This table covers 11 crystals of space group R-3m that contain nitrogen. Listed are Poisson's ratio and transverse speed of sound, calculated at the MACE-MPA-0 level with MACE 0.3.16.

```
crystal	Poisson's ratio	transverse speed of sound (km/s)
Hf5C4N	0.21	3.916
YZrN2	0.22	4.553
YSc2Al2N5	0.25	5.165
YSc2GaN4	0.27	4.270
Hf3Ge3N8	0.28	3.584
YAlN2	0.29	4.185
Hf3V2N5	0.29	3.215
ZrCr4N5	0.31	3.563
Hf4MoN5	0.32	2.958
NbCrN2	0.36	3.334
Nb5C2N3	0.39	3.044
```

Poisson's ratio and transverse speed of sound tend to move in opposite directions: where Poisson's ratio is higher, transverse speed of sound is usually lower. The tendency does not hold for YSc2Al2N5 and Hf5C4N. With Poisson's ratio values of 0.25 and 0.21, the transverse speed of sound of YSc2Al2N5 is higher: 5.165 km/s against 3.916 km/s. The 4 crystals that contain yttrium have a mean transverse speed of sound of 4.543 km/s. The others average 3.373 km/s.